Maximum shift of a host atom and defect formation energy of hydrogen interstitials

In this section we look at 9 hydrogen interstitials, whose maximum shift of a host atom and defect formation energy were calculated with PBEsol in the unnamed plane-wave code and are given in the table below.

```
crystal    crystal structure                            defect  max. shift of a host atom (Å)  defect formation energy (eV)
Se                    P3_121  H interstitial, cell of 28 atoms                           0.39                         0.982
In2HgTe4                 I-4  H interstitial, cell of 36 atoms                           0.39                         1.267
C                   P6_3/mmc  H interstitial, cell of 73 atoms                           0.35                         5.174
IrO2                I4_1/amd  H interstitial, cell of 31 atoms                           0.31                        −0.174
YSc2Ga2N5               R-3m  H interstitial, cell of 31 atoms                           0.28                         0.869
Sn4S5                   I4/m  H interstitial, cell of 37 atoms                           0.15                        −0.108
Mg2SeS                   R3m  H interstitial, cell of 33 atoms                           0.06                         1.951
ThSeO                 P4/nmm  H interstitial, cell of 25 atoms                           0.04                         1.679
RuB2                    Pmmn  H interstitial, cell of 25 atoms                           0.03                         1.338
```

The maximum shift of a host atom does not appear to follow the defect formation energy in any clear way across this table. The defect formation energy is highest for the H interstitial in C, where it reaches 5.174 eV, and lowest for the H interstitial in IrO2, where it comes to −0.174 eV. We treat the defects as neutral, with energies that refer to exchanging atoms with the pure elements.